For 11 crystals that contain nitrogen, the Fermi velocities were obtained from rev-vdW-DF2 calculations carried out with CP2K 2026.2, and the results are collected in the following table. All calculations start from geometries that had been relaxed with PBE. The column for mean atomic mass follows from the formula of each crystal and does not depend on the calculations.

| crystal | mean Fermi velocity (×10⁵ m/s) | mean atomic mass (u) |
|---|---|---|
| Ti2BrN (Pmm2) | 2.21 | 47 |
| TaNbN2 (P3m1) | 3.27 | 75 |
| HfVCN (R3m) | 3.88 | 64 |
| TaMoN2 (P-3m1) | 6.01 | 76 |
| HfTiCN (R3m) | 6.36 | 63 |
| TiN (rock salt) | 6.97 | 31 |
| TiNbCN (P4/mmm) | 7.05 | 42 |
| HfNbCN (P4/mmm) | 7.68 | 74 |
| ZrNbCN (P4/mmm) | 7.68 | 53 |
| ZrHfCN (R3m) | 8.41 | 74 |
| ZrN (rock salt) | 10.25 | 53 |

Of all the entries, ZrN shows the highest Fermi velocity (10.25 ×10⁵ m/s) and Ti2BrN the lowest (2.21 ×10⁵ m/s). In these data the mean atomic mass shows no consistent dependence on the Fermi velocity. A mean Fermi velocity of 8.78 ×10⁵ m/s is found for the 3 entries that contain zirconium, against 5.43 ×10⁵ m/s for the rest of the table.